The table below collects the volume per atom, density of states near the Fermi level and density of 11 crystals that contain tin, all of which were calculated at the r2SCAN level with VASP 6.6.1.

| crystal | structure | volume per atom (Å³) | DOS within 0.2 eV of the Fermi level (states/eV per atom) | density (g/cm³) |
|---|---|---|---|---|
| GeSn5C4 | Imm2 | 18.2 | 0.051 | 6.53 |
| Cd2SnTe2Se | P-3m1 | 27.6 | 0.146 | 6.79 |
| CdHg2SnSe4 | Pmmm | 24.3 | 0.188 | 8.11 |
| Ge2SnPb2C | I-4m2 | 26.3 | 0.230 | 7.27 |
| Cu3Ag3Sn2 | P-6m2 | 16.6 | 0.253 | 9.40 |
| CdSn2As2 | R-3m | 24.7 | 0.259 | 6.73 |
| Sn3P2 | Pn-3m | 28.2 | 0.323 | 4.92 |
| NiCu2Ag3Sn2 | Pmm2 | 16.3 | 0.337 | 9.54 |
| CuPd2Sn | Heusler | 15.4 | 0.365 | 10.62 |
| PtSnO2 | R-3m | 14.7 | 0.437 | 9.77 |
| Ni2AgSn | Pmm2 | 14.5 | 0.570 | 9.82 |

Of the crystals in the table, Sn3P2 has the largest volume per atom, at 28.2 Å³, while Ni2AgSn has the smallest, at 14.5 Å³. In most of these crystals a larger volume per atom is matched by a lower density, although this holds as a tendency rather than a rule. A counterexample is provided by Ge2SnPb2C, whose volume per atom is larger than that of GeSn5C4 (26.3 Å³ against 18.2 Å³) while its density is higher (7.27 g/cm³ against 6.53 g/cm³). That Ge2SnPb2C is denser than GeSn5C4 even though its volume per atom is larger is due to the mass of its atoms, which averages 115 u against 71 u for GeSn5C4. For the 3 crystals that contain cadmium, the mean volume per atom comes to 25.5 Å³, and for the remaining crystals to 18.8 Å³.